This report covers 8 crystals that contain scandium. Their densities of states near the Fermi level were obtained from r2SCAN+rVV10 calculations carried out in VASP 6.6.1 and are given in the following table. The structures used here were relaxed beforehand with r2SCAN. The mean atomic mass is given by the composition and is therefore independent of the calculations reported here.

```
crystal    structure  mean atomic mass (u)  DOS within 0.2 eV of the Fermi level (states/eV per atom)
Sc2Ir         I4/mcm                  94.0                                                       1.07
ScAg       CsCl type                  76.4                                                       0.71
ScZn2Ge2      I4/mmm                  64.2                                                       0.31
MgSc2Ga2      P4/mbm                  50.7                                                       0.63
Sc3Al       P6_3/mmc                  40.5                                                       1.45
ScS        rock salt                  38.5                                                       0.52
Sc2AlP3        P-6m2                  35.0                                                       0.16
Sc2InB2N5       Immm                  29.6                                                       0.09
```

The values of density of states near the Fermi level are bounded by those of Sc3Al and Sc2InB2N5, at 1.45 states/eV per atom and 0.09 states/eV per atom respectively. On the whole, mean atomic mass and density of states near the Fermi level move in the same direction across the table, although individual crystals depart from this. This does not hold for ScAg and Sc3Al. The mean atomic mass is 76.4 u for ScAg and 40.5 u for Sc3Al, while the density of states near the Fermi level is 0.71 states/eV per atom and 1.45 states/eV per atom, so the density of states near the Fermi level of ScAg is lower.